The following table contains the ionisation energy, minimum direct gap and mean nearest-neighbour distance of 13 films with (010) faces that contain selenium. These values were obtained by calculation with r2SCAN, run in VASP.

```
crystal            crystal structure    film  ionisation energy (eV)  minimum direct gap (eV)  mean nearest-neighbour distance (Å)
ZnCu2GeSe2S2(010)             Pmn2_1  13.2 Å                   5.023                    0.922                                 2.29
Zn5TeSeS3(010)                  Imm2   3.9 Å                   5.332                    2.270                                 2.31
Zn3SeS2(010)                    Imm2  11.6 Å                   6.019                    2.524                                 2.31
MgZn2Se3(010)                   Imm2   6.1 Å                   6.391                    2.735                                 2.42
ZnCdSe2(010)                  Pmc2_1  14.4 Å                   5.843                    1.724                                 2.50
Cd3SeS2(010)                    Imm2   6.3 Å                   5.885                    1.918                                 2.51
ZrHfSe4(010)                  P2_1/m   4.0 Å                   6.242                    1.857                                 2.53
Ge2TeSe(010)                      Cm   4.0 Å                   5.088                    1.357                                 2.59
Tl3AsSe2S(010)                    Cm   9.6 Å                   4.836                    1.694                                 2.62
ZnCd2Te2Se(010)                 Imm2   8.8 Å                   5.479                    1.551                                 2.63
MgCd2Te2Se(010)                   Cm  11.2 Å                   5.868                    2.136                                 2.65
Cd2TeSe(010)                  Pmn2_1   8.9 Å                   5.726                    1.702                                 2.68
Cd3Te2Se(010)                   Imm2  13.5 Å                   5.624                    1.510                                 2.71
```

No crystal in the table exceeded MgZn2Se3(010) in minimum direct gap (2.735 eV), and none fell below ZnCu2GeSe2S2(010) (0.922 eV). The minimum direct gap and the ionisation energy generally rose together: a larger minimum direct gap mostly went with a higher ionisation energy. Compared with ZnCdSe2(010), Zn5TeSeS3(010) had a larger minimum direct gap, 2.270 eV against 1.724 eV, and yet a lower ionisation energy, 5.332 eV against 5.843 eV, contrary to the tendency.